The work function and density of states near the Fermi level of films with (0001) faces

Below are the work function and density of states near the Fermi level of 14 films with (0001) faces. None of these numbers comes from experiment. They were all calculated in GPAW at the PBEsol level. Keep in mind where the structures come from. They were relaxed earlier with PBE.

| crystal | crystal structure | film | work function (eV) | DOS within 0.2 eV of the Fermi level (states/eV per atom) |
|---|---|---|---|---|
| Ti2O3(0001) | R-3c | 4.7 Å | 3.39 | 0.65 |
| Ti(0001) | hcp | 18.6 Å | 4.46 | 1.41 |
| Rh3Mo(0001) | P6_3/mmc | 8.7 Å | 5.22 | 1.31 |
| Fe3CoPt(0001) | – | 8 Å, Pt at the surface | 4.98 | 0.90 |
| Ti2Ag(0001) | – | 14 Å, Ag at the surface | 3.92 | 1.01 |
| VSi2(0001) | P6_222 | 8.5 Å | 4.21 | 0.99 |
| Zn(0001) | hcp | 12.4 Å | 4.24 | 0.23 |
| LiZn3(0001) | P6_3/mmc | 8.7 Å | 4.18 | 0.32 |
| Al3Cu2(0001) | P-3m1 | 10.1 Å | 4.30 | 0.43 |
| Al3Pd2(0001) | P-3m1 | 20.9 Å | 4.28 | 0.24 |
| Co(0001) | – | 12 Å, Co at the surface | 5.09 | 0.85 |
| Mg7In2Au3(0001) | – | 13 Å, In at the surface | 4.22 | 0.52 |
| Mg3Au(0001) | – | 13 Å, Mg at the surface | 3.35 | 0.34 |
| AlCo2Si2(0001) | P-3m1 | 13.9 Å | 4.99 | 0.28 |

For Ti(0001) the density of states near the Fermi level is 1.41 states/eV per atom. No crystal in the table goes above that. For Zn(0001) it is 0.23 states/eV per atom, and none goes below. Look at the density of states near the Fermi level and work function columns side by side. No clear trend appears in this set. Look at the 3 crystals that contain aluminium. On average their density of states near the Fermi level is 0.32 states/eV per atom. For all the others it is 0.78 states/eV per atom.